### Crystals that contain selenium: volume per atom and band gap

For this table I ran GPAW 26.7.0 with r2SCAN on 14 crystals that contain selenium and took their volume per atom and band gap from the output. The mean atomic mass is not something I calculated. It follows directly from the formula.

| crystal | volume per atom (Å³) | band gap (eV) | mean atomic mass (u) |
|---|---|---|---|
| Mg2SeS (P-4m2) | 24.44 | 3.474 | 39.9 |
| Mg4Se3S (P3m1) | 25.37 | 3.459 | 45.8 |
| CaGa2Se4 (I-4) | 26.76 | 2.809 | 70.8 |
| Mg4Te3Se (P-4m2) | 31.75 | 2.804 | 69.9 |
| Ga2SeS (Pmn2_1) | 24.56 | 1.883 | 62.6 |
| GaInCdSe4 (I-4) | 27.36 | 1.654 | 87.5 |
| ScTlSe2 (I4/mcm) | 28.78 | 1.589 | 101.8 |
| AlCuSeS (Pmm2) | 19.98 | 1.519 | 50.4 |
| Zn4Te3Se (R3m) | 26.88 | 1.178 | 90.4 |
| CdPbTeSe (P3m1) | 36.35 | 0.954 | 131.5 |
| CdSe (P6_3/mmc) | 27.42 | 0.704 | 95.7 |
| ZnHgSe2 (R3m) | 26.01 | 0.281 | 106.0 |
| Tl3Se3N (R3m) | 26.57 | 0.157 | 123.4 |
| NaCu4Se3S (P3m1) | 18.88 | 0.000 | 60.7 |

There is a loose tendency for crystals with a larger volume per atom to have a higher mean atomic mass too. One case that goes against this is Mg4Te3Se and ZnHgSe2: Mg4Te3Se has the larger volume per atom of the two (31.75 Å³ against 26.01 Å³), yet its mean atomic mass of 69.9 u is lower than the 106.0 u of ZnHgSe2. The same happens with GaInCdSe4 and Tl3Se3N. The volume per atom is 27.36 Å³ for GaInCdSe4 and 26.57 Å³ for Tl3Se3N, so the volume per atom of GaInCdSe4 is larger, and still the mean atomic mass of GaInCdSe4 (87.5 u) is lower than that of Tl3Se3N (123.4 u). For the 3 crystals that contain tellurium I get a mean volume per atom of 31.66 Å³, against 25.10 Å³ for all the others. The volume per atom ranges from 18.88 Å³ for NaCu4Se3S up to 36.35 Å³ for CdPbTeSe. CaGa2Se4 and Tl3Se3N have nearly the same volume per atom (26.76 Å³ and 26.57 Å³), but their mean atomic masses differ clearly: 70.8 u and 123.4 u.

One caveat: calculations of this sort cannot confirm that every crystal here can be made, and some are only known on paper.